# Calculated minimum direct gap and electron affinity of films that contain tellurium

The minimum direct gap and electron affinity in this table rest on calculations with HSE06@PBE in GPAW 26.7.0 and cover 15 films that contain tellurium. A separate method, r2SCAN, supplies the relaxed crystal structures used here.

```
crystal           crystal structure    film  minimum direct gap (eV)  electron affinity (eV)
MgTe(10-10)                wurtzite  15.8 Å                      3.2                    3.05
Mg3ZnCd2Te6(010)                 Cm  13.6 Å                      2.5                    3.45
KNaTe(001)                     Pnma   4.6 Å                      2.5                    1.18
Zn5HgTe6(010)                    Cm   6.5 Å                      2.3                    3.40
ZnCdTeSe(11-20)                 R3m   6.5 Å                      2.3                    3.65
Cd6TeS5(100)                     C2   6.3 Å                      2.3                    3.85
RbInTe2(101)                 I4/mcm  11.3 Å                      2.2                    3.06
MgCdHgTe3(010)                 Imm2   6.9 Å                      2.0                    3.63
MgHgTe2(11-20)                  R3m   9.2 Å                      2.0                    3.80
MgTe2(110)                     Pa-3   5.0 Å                      1.9                    3.70
MgPb2Te2Se(110)                I4mm  12.6 Å                      1.8                    3.69
AuTeI(001)                   P2_1/c  14.3 Å                      1.7                    4.76
GeSnTeSe(11-20)                 R3m   8.4 Å                      1.4                    3.85
MgPbTeSe(11-20)                 R3m   6.4 Å                      1.3                    3.70
Pb3TeSe2(001)                  Immm  19.8 Å                      0.6                    4.02
```

- No crystal here exceeds MgTe(10-10) in minimum direct gap (3.2 eV), and none falls below Pb3TeSe2(001) (0.6 eV).
- The table shows a tendency for the minimum direct gap to be smaller when the electron affinity is larger.
- One exception involves Cd6TeS5(100) and MgPb2Te2Se(110). The electron affinity of Cd6TeS5(100) (3.85 eV) exceeds that of MgPb2Te2Se(110) (3.69 eV), while its minimum direct gap (2.3 eV) is larger than that of MgPb2Te2Se(110) (1.8 eV).
- Among the crystals that contain lead, 3 in number, the minimum direct gap averages 1.2 eV. Among the rest it averages 2.2 eV.